**Fermi velocity and maximum atomic spin moment computed for crystals of three elements**

Below are Fermi velocity and maximum atomic spin moment of 9 crystals of three elements. All values were calculated with PBEsol using VASP. Structures were relaxed beforehand with PBE.

| crystal | structure | mean Fermi velocity (×10⁵ m/s) | max. spin moment of an atom (μB) |
|---|---|---|---|
| CoNiCu | Imm2 | 2.25 | 1.7 |
| Mn2HgSi | P4/mmm | 3.20 | 2.4 |
| TiAl2Ni | I4/mmm | 2.16 | 0.2 |
| FeCoPd | I4mm | 2.96 | 2.8 |
| Fe2NiPt | P2/m | 3.07 | 2.8 |
| MnBC | P-6m2 | 4.67 | 3.4 |
| Mn2HgSn | Pmmm | 3.23 | 3.4 |
| CoNiRu | P3m1 | 2.87 | 1.5 |
| VGe2B | R3m | 2.77 | 2.4 |

For the remaining entries the mean maximum atomic spin moment is 2.9 μB, against 1.6 μB for the 4 that contain nickel. The Fermi velocity and the maximum atomic spin moment tend to increase together across the table. Mn2HgSi and FeCoPd go against this: Mn2HgSi has the higher Fermi velocity (3.20 ×10⁵ m/s against 2.96 ×10⁵ m/s), yet its maximum atomic spin moment is smaller, 2.4 μB against 2.8 μB.